Crystals that contain scandium: band gap and effective electron mass

The table below lists the band gap and effective electron mass of 10 crystals that contain scandium, all calculated with PBE in VASP 6.6.1.

\begin{tabular}{lrrr}
\hline
crystal & structure & band gap (eV) & electron mass (mₑ) \\
\hline
YScGaN3 & I4mm & 0.6 & 0.17 \\
ScAlIn2N4 & P2/c & 1.7 & 0.20 \\
Sc3AlInN5 & Cm & 0.9 & 0.46 \\
Sc2PbTe4 & Pnma & 0.6 & 0.52 \\
KScTaBiO6 & P4mm & 1.7 & 0.56 \\
La2ScInO6 & P2\_1/c & 3.5 & 0.59 \\
Sc3AlInN5 & C2/c & 1.1 & 0.65 \\
Sc2Ti2O7 & Fd-3m & 2.3 & 1.19 \\
ScAlCl6 & R-3 & 3.0 & 1.31 \\
Sc2PbB2S7 & R32 & 2.2 & 2.49 \\
\hline
\end{tabular}

On the whole, the band gap is larger where the effective electron mass is larger. This is a tendency, not a strict law. One departure from the rule is found in Sc2PbB2S7, whose effective electron mass of 2.49 mₑ is larger than the 0.59 mₑ of La2ScInO6, while its band gap of 2.2 eV is smaller than the 3.5 eV of La2ScInO6.

The same kind of exception appears when Sc2PbTe4 is set beside ScAlIn2N4. Here Sc2PbTe4 has the larger effective electron mass (0.52 mₑ, compared with 0.20 mₑ), and yet its band gap is smaller (0.6 eV, compared with 1.7 eV). The largest effective electron mass in the table belongs to Sc2PbB2S7 (2.49 mₑ), the smallest to YScGaN3 (0.17 mₑ). It should be kept in mind that such calculations say nothing about whether each of these crystals can actually be made. Some of them exist only on paper.